The values of band gap, mean nearest-neighbour distance, formation energy and density shown here for 7 crystals that contain bromine were obtained from calculations with PBE, run in VASP 6.6.1.

```
crystal      structure  band gap (eV)  mean nearest-neighbour distance (Å)  formation energy (eV/atom)  density (g/cm³)
K2WBr6           Fm-3m          0.000                                2.806                      -1.085            4.184
Na4MgTe2Br2     I4/mmm          0.515                                2.871                      -1.101            3.494
Na6IBrO2        P4/mmm          1.902                                2.520                      -1.359            3.061
Ag2Hg3BrCl4        R3m          0.000                                2.686                      -0.308            4.918
La3ScBr3         Pm-3m          0.000                                3.116                      -1.000            4.810
Na3LiBr2Cl2       Cmm2          4.269                                2.577                      -1.686            2.090
Cs5RbBr6          P2/m          4.167                                3.746                      -1.825            4.099
```

As a rule, though not without exceptions, the density is lower for crystals whose band gap is larger. The tendency does not hold for Cs5RbBr6 and Na4MgTe2Br2. Although the band gap of Cs5RbBr6 is larger (4.167 eV compared with 0.515 eV), its density of 4.099 g/cm³ is higher than the 3.494 g/cm³ of Na4MgTe2Br2. The density ranges from 2.090 g/cm³ for Na3LiBr2Cl2 to 4.918 g/cm³ for Ag2Hg3BrCl4. As is common for PBE, the calculated band gaps are usually below the measured values.